# Results for point defects in crystals that contain oxygen: change in volume per atom, maximum gap near the Fermi level and distance to the site's neighbours

Calculations with r2SCAN in the unnamed plane-wave code provide the change in volume per atom, maximum gap near the Fermi level and distance to the site's neighbours of 10 point defects in crystals that contain oxygen, which are set out in the table below.

| crystal | crystal structure | defect | change in volume (%) | max. gap near the Fermi level (eV) | mean distance to neighbours (Å) |
|---|---|---|---|---|---|
| BaWO4 | I4_1/a | Ca-doped, cell of 24 atoms | -5.7 | 5.02 | 2.6014 |
| Na2BiSbO4 | C2 | F-doped, cell of 32 atoms | -0.4 | 1.38 | 2.3001 |
| HfO2 | P2_1/c | Ce-doped, cell of 24 atoms | 3.3 | 2.28 | 2.2711 |
| BiFeO3 | R3c | Be-doped, cell of 40 atoms | -1.2 | 1.50 | 2.1777 |
| Cu2O | Pn-3m | Na-doped, cell of 24 atoms | 2.5 | 0.87 | 2.1199 |
| TiO2 | P4_2/mnm | Pt-doped, cell of 24 atoms | 0.8 | 1.33 | 2.0016 |
| Li2TaNbO6 | R3 | Ti-doped, cell of 40 atoms | -0.5 | 3.74 | 1.9753 |
| SrSnO3 | Pnma | Al-doped, cell of 40 atoms | -1.9 | 2.67 | 1.9480 |
| MgZn2O3 | P3m1 | Ga-doped, cell of 48 atoms | 0.6 | 1.35 | 1.8823 |
| SrTiO3 | cubic perovskite | P-doped, cell of 40 atoms | -2.4 | 2.40 | 1.7588 |

As a rough tendency, rather than a strict rule, the change in volume per atom is smaller for those crystals whose maximum gap near the Fermi level is larger. Ce-doped HfO2 runs against this tendency: its maximum gap near the Fermi level of 2.28 eV is larger than that of Ga-doped MgZn2O3 (1.35 eV), yet its change in volume per atom, 3.3 %, is larger than the 0.6 % found for Ga-doped MgZn2O3. Of all the crystals listed, Ca-doped BaWO4 shows the largest maximum gap near the Fermi level (5.02 eV), while the smallest maximum gap near the Fermi level belongs to Na-doped Cu2O (0.87 eV).